Calculated values: density, minimum direct gap and mean nearest-neighbour distance of crystals with the spinel structure

The following 7 crystals with the spinel structure are shown with density, minimum direct gap and mean nearest-neighbour distance. The calculations used WC and were run in SIESTA. The mean atomic mass was not calculated with the other values. It is taken from the formula.

| crystal | mean atomic mass (u) | density (g/cm³) | minimum direct gap (eV) | mean nearest-neighbour distance (Å) |
|---|---|---|---|---|
| Mg2SiO4 | 20 | 3.5 | 4.7 | 1.7925 |
| Mg2ZrO4 | 29 | 4.2 | 4.7 | 2.0172 |
| Mg2SnO4 | 33 | 4.8 | 1.8 | 2.0260 |
| ZnIn2O4 | 51 | 6.6 | 1.2 | 2.0756 |
| In2CdO4 | 58 | 6.8 | 0.9 | 2.2038 |
| MgSc2S4 | 35 | 2.7 | 1.4 | 2.4899 |
| MgIn2S4 | 55 | 4.0 | 1.7 | 2.5276 |

Where the mean nearest-neighbour distance is larger, the mean atomic mass is mostly higher as well. Not every pair fits. For MgSc2S4 the mean nearest-neighbour distance is 2.4899 Å, for ZnIn2O4 it is 2.0756 Å, so MgSc2S4 has the larger mean nearest-neighbour distance. Its mean atomic mass, 35 u, is still lower than that of ZnIn2O4, 51 u. At 2.5276 Å, the mean nearest-neighbour distance of MgIn2S4 is the largest here. The mean nearest-neighbour distance of Mg2SiO4, 1.7925 Å, is the smallest.